Mean nearest-neighbour distance and surface energy for films with (11-20) faces that contain germanium

For 12 films with (11-20) faces that contain germanium, the mean nearest-neighbour distance and surface energy were calculated in UPET 0.3.1 at the PET-MAD-S 1.6 level and are listed in the table.

| crystal | crystal structure | film | mean nearest-neighbour distance (Å) | surface energy (J/m²) |
|---|---|---|---|---|
| GeSn4Te5(11-20) | R-3m | 4.4 Å | 2.895 | 0.2 |
| GeSn2Te2Se(11-20) | P3m1 | 4.3 Å | 2.765 | 0.2 |
| GeTe(11-20) | R3m | 10.5 Å | 2.717 | 0.4 |
| GeSnTeSe(11-20) | R3m | 8.5 Å | 2.715 | 0.3 |
| CaAl2Ge2(11-20) | P-3m1 | 6.3 Å | 2.607 | 1.0 |
| CaGe2(11-20) | P6_3mc | 4.0 Å | 2.604 | 0.8 |
| GeSnTeS(11-20) | R3m | 6.3 Å | 2.566 | 0.4 |
| GeSn2C(11-20) | P3m1 | 7.9 Å | 2.270 | 0.5 |
| Ge2PbC(11-20) | P-6m2 | 5.9 Å | 2.120 | 0.7 |
| VGe2B(11-20) | P3m1 | 5.4 Å | 2.036 | 0.6 |
| Ge3C(11-20) | P3m1 | 5.5 Å | 2.031 | 0.7 |
| ZnGeN2(11-20) | P3m1 | 9.6 Å | 1.844 | 1.3 |

At the two ends of the mean nearest-neighbour distance range are GeSn4Te5(11-20), with 2.895 Å, and ZnGeN2(11-20), with 1.844 Å. There is a general tendency for the mean nearest-neighbour distance to be smaller in crystals where the surface energy is higher. CaAl2Ge2(11-20) goes against this tendency. Its surface energy is higher than that of VGe2B(11-20) (1.0 J/m² against 0.6 J/m²), yet its mean nearest-neighbour distance is larger (2.607 Å against 2.036 Å).